Summary of density of states near the Fermi level and mean nearest-neighbour distance for films that contain lithium

For 12 films that contain lithium we calculated the density of states near the Fermi level and mean nearest-neighbour distance with PBEsol, running GPAW, and the results are summarised below.

```
crystal          crystal structure    film  DOS within 0.2 eV of the Fermi level (states/eV per atom)  mean nearest-neighbour distance (Å)
Li2GaPd(110)                 F-43m   8.5 Å                                                      0.413                               2.5387
LiMnAs(100)                 P4/nmm   9.6 Å                                                      0.494                               2.4023
LiSn2As2(11-20)               R-3m   6.0 Å                                                      0.248                               2.6511
Li2Si(11-20)                  R-3m   6.5 Å                                                      0.247                               2.4739
LiZrSiAs(100)               P4/nmm   5.4 Å                                                      0.540                               2.5676
LiIr3(100)                    Imm2   6.7 Å                                                      0.884                               2.5407
Li2GaRh(110)                 F-43m   4.2 Å                                                      0.459                               2.5068
LiMoC2(11-20)                 R-3m   6.1 Å                                                      0.294                               1.9804
Li9Al4(001)                    P-1  15.4 Å                                                      0.273                               2.6935
Li3GaIn(11-20)                 R3m   9.0 Å                                                      0.310                               2.7097
LiBi(110)                   P4/mmm  18.8 Å                                                      0.415                               3.0933
LiC6(10-10)                 P6/mmm  11.2 Å                                                      0.281                               1.5118
```

The values give no clear sign that density of states near the Fermi level and mean nearest-neighbour distance are connected in this set. Of these crystals, LiIr3(100) has the highest density of states near the Fermi level, at 0.884 states/eV per atom, whilst Li2Si(11-20) has the lowest density of states near the Fermi level, at 0.247 states/eV per atom.